# Crystals that contain molybdenum: calculated Young's modulus and Poisson's ratio

The Young's modulus and Poisson's ratio of 16 crystals that contain molybdenum are tabulated below. I obtained them from calculations with PBE, carried out in Quantum ESPRESSO.

| crystal | structure | Young's modulus (GPa) | Poisson's ratio |
|---|---|---|---|
| Ca2WMoO8 | I-4 | 87 | 0.302 |
| SrMoGeO6 | P312 | 102 | 0.320 |
| FeMo | CsCl type | 170 | 0.366 |
| In2MoO6 | P4_2/mnm | 177 | 0.318 |
| SrMoO3 | cubic perovskite | 207 | 0.312 |
| NbMo | CsCl type | 215 | 0.335 |
| MoSb | CsCl type | 219 | 0.275 |
| BaMoO3 | cubic perovskite | 228 | 0.287 |
| AgMo3 | Cu3Au type | 229 | 0.328 |
| Ga2MoO6 | P4_2/mnm | 231 | 0.294 |
| WMoSiC | Pmm2 | 290 | 0.306 |
| Al2MoO6 | P4_2/mnm | 312 | 0.251 |
| ZrMoN2 | P-6m2 | 333 | 0.299 |
| MoSi3C4 | P3m1 | 348 | 0.229 |
| MoSiGe | I4mm | 352 | 0.175 |
| MoC | rock salt | 418 | 0.293 |

Poisson's ratio and Young's modulus broadly move in opposite directions. Most crystals with a higher Poisson's ratio have a lower Young's modulus. An example against the trend: NbMo has a higher Poisson's ratio than Ca2WMoO8, 0.335 compared with 0.302, and still a higher Young's modulus, 215 GPa compared with 87 GPa.

I split the table into the 3 crystals that contain silicon and the remainder. The mean Poisson's ratio is 0.237 in the first group and 0.306 in the second. In Al2MoO6 0.251, Ga2MoO6 0.294, In2MoO6 0.318, where a single element is replaced by the next one down its group each time, the Poisson's ratio increases throughout.